The table lists the volume per atom, Fermi velocity and density of 6 crystals that contain selenium, calculated with PBEsol in VASP. Not every crystal here need be one that can be made, since some exist only on paper, and the calculations do not settle this.

| crystal | volume per atom (Å³) | mean Fermi velocity (×10⁵ m/s) | density (g/cm³) |
|---|---|---|---|
| CaSe3 (Pmm2) | 25.4 | 13.253 | 4.5 |
| GaTlSeO (Pmm2) | 22.2 | 9.035 | 6.9 |
| ZnPbSeS (P4/mmm) | 22.4 | 7.205 | 7.1 |
| CuGeTeSe (P4/mmm) | 20.5 | 6.373 | 7.0 |
| ZnPtSeO (R3m) | 14.8 | 5.655 | 9.9 |
| CdSiSeC (P3m1) | 19.6 | 3.110 | 4.9 |

On the whole, the Fermi velocity is higher where the volume per atom is larger. Compare ZnPbSeS with GaTlSeO: the volume per atom is 22.4 Å³ and 22.2 Å³ respectively, so ZnPbSeS has the larger volume per atom, yet its Fermi velocity is lower (7.205 ×10⁵ m/s against 9.035 ×10⁵ m/s). Of all the entries, CaSe3 has the largest volume per atom, at 25.4 Å³. The smallest is that of ZnPtSeO, at 14.8 Å³.